**Elastic constant C11, bulk modulus and Young's modulus for a set of crystals that contain nickel**

The table lists elastic constant C11, bulk modulus and Young's modulus for 6 crystals that contain nickel. All values were calculated with PW91 in SIESTA.

<table>
<tr><th>crystal</th><th>structure</th><th>C11 (GPa)</th><th>bulk modulus (GPa)</th><th>Young's modulus (GPa)</th></tr>
<tr><td>Ni3Si</td><td>Cu3Au type</td><td>339.96</td><td>234.30</td><td>294</td></tr>
<tr><td>Al2NiRu</td><td>P4/mmm</td><td>292.87</td><td>184.44</td><td>263</td></tr>
<tr><td>HfNiSi</td><td>half-Heusler</td><td>274.32</td><td>158.82</td><td>227</td></tr>
<tr><td>Al2NiRh</td><td>P4/mmm</td><td>250.29</td><td>179.09</td><td>210</td></tr>
<tr><td>NiCu3</td><td>Cu3Au type</td><td>185.89</td><td>160.58</td><td>140</td></tr>
<tr><td>Li2InNi</td><td>F-43m</td><td>76.38</td><td>61.54</td><td>70</td></tr>
</table>

For the Young's modulus, Li2InNi marks the low end of the table and Ni3Si the high end. Every crystal has the same rank for the Young's modulus as for the elastic constant C11.